For 9 crystals that contain zirconium, we calculate the formation energy and minimum direct gap with PBEsol, running the calculations in VASP, and collect the results in the table below. We take the mean atomic mass straight from each formula rather than from the calculations.

```
crystal,formation energy (eV/atom),minimum direct gap (eV),mean atomic mass (u)
ZrSiGeN4 (Cm),-0.7423,0.3,35
BaSr2Zr3O9 (P-3m1),-3.3819,3.5,49
NaLaZr2O6 (Fm-3m),-3.1502,2.7,44
BaSrZrHfO6 (P4_2/m),-3.4364,3.6,59
CsZrCuN2 (P-4m2),-0.6454,1.1,63
Zr2SnPb3O9 (Cm),-2.2246,3.0,71
Zr2SiSnO8 (Cmm2),-2.7906,2.8,38
ZrCu2WO6 (R-3),-1.9726,0.5,50
Zr3HfS8 (Pm),-1.5866,1.0,59
```

- No crystal here has a minimum direct gap above that of BaSrZrHfO6, 3.6 eV, and none falls below that of ZrSiGeN4, 0.3 eV.
- Where the minimum direct gap is larger, the formation energy tends to be lower.
- With a minimum direct gap of 1.1 eV, CsZrCuN2 outranks ZrCu2WO6 at 0.5 eV. Its formation energy, however, comes out higher: -0.6454 eV/atom for CsZrCuN2 against -1.9726 eV/atom for ZrCu2WO6.
- Compare Zr2SnPb3O9 with NaLaZr2O6 and the rule fails again. The minimum direct gap is larger for Zr2SnPb3O9, 3.0 eV rather than 2.7 eV. The formation energy, however, is higher for Zr2SnPb3O9: -2.2246 eV/atom, where NaLaZr2O6 has -3.1502 eV/atom.
- Split the table in two: 6 crystals contain oxygen and average a minimum direct gap of 2.7 eV, and the remaining ones average 0.8 eV.